This brief covers 9 crystals of space group P-43m that contain arsenic. The band gaps in the table come from my mBJ calculations in VASP 6.6.1. Structures had been relaxed with PBEsol prior to these runs. The column for mean atomic mass is derived from each formula, not computed.

| crystal | band gap (eV) | mean atomic mass (u) |
|---|---|---|
| AlIn3As4 | 1.1 | 83.89 |
| GaIn3As4 | 0.7 | 89.23 |
| AlB3As4 | 1.3 | 44.89 |
| Ga3InAs4 | 1.1 | 77.96 |
| Al4AsN3 | 0.0 | 28.11 |
| Al4AsP3 | 2.1 | 34.47 |
| B4AsN3 | 1.4 | 20.02 |
| B4As3N | 0.5 | 35.25 |
| Al4Sb3As | 1.4 | 68.52 |

Sorting by mean atomic mass does not bring the band gap into any recognisable order. Averaged over the 3 crystals that contain nitrogen, the band gap is 0.6 eV, against 1.3 eV for the rest.